### Crystals of space group I4/mmm and their density of states near the Fermi level, Fermi velocity, density and volume per atom

The density of states near the Fermi level, Fermi velocity, density and volume per atom of 8 crystals of space group I4/mmm follow. They were calculated with SIESTA 5.4.2, using RPBE.

| crystal | DOS within 0.2 eV of the Fermi level (states/eV per atom) | mean Fermi velocity (×10⁵ m/s) | density (g/cm³) | volume per atom (Å³) |
|---|---|---|---|---|
| TiAl2W | 0.6 | 4.2 | 7.5 | 15.9 |
| Pt2Si | 0.3 | 10.6 | 14.4 | 16.1 |
| SrN2 | 0.6 | 4.6 | 3.9 | 16.3 |
| TiTaAl2 | 0.6 | 4.3 | 7.0 | 16.7 |
| Zr2Cu | 0.6 | 3.9 | 6.8 | 20.0 |
| Zr2Zn | 1.1 | 3.1 | 6.5 | 21.0 |
| Zr2Au | 0.5 | 4.1 | 9.6 | 21.8 |
| Zr2Ag | 0.6 | 4.0 | 7.3 | 22.1 |

Of all entries, Pt2Si has the highest Fermi velocity: 10.6 ×10⁵ m/s. At the other end is Zr2Zn, with 3.1 ×10⁵ m/s. There is a negative tendency. Where the Fermi velocity is higher, the volume per atom is mostly smaller.

Compare SrN2 and TiAl2W. The Fermi velocity of SrN2 is higher: 4.6 ×10⁵ m/s against 4.2 ×10⁵ m/s. But its volume per atom is larger: 16.3 Å³ against 15.9 Å³. The Fermi velocity increases step by step in Zr2Cu 3.9 ×10⁵ m/s, Zr2Ag 4.0 ×10⁵ m/s, Zr2Au 4.1 ×10⁵ m/s. Only one element changes, down the group.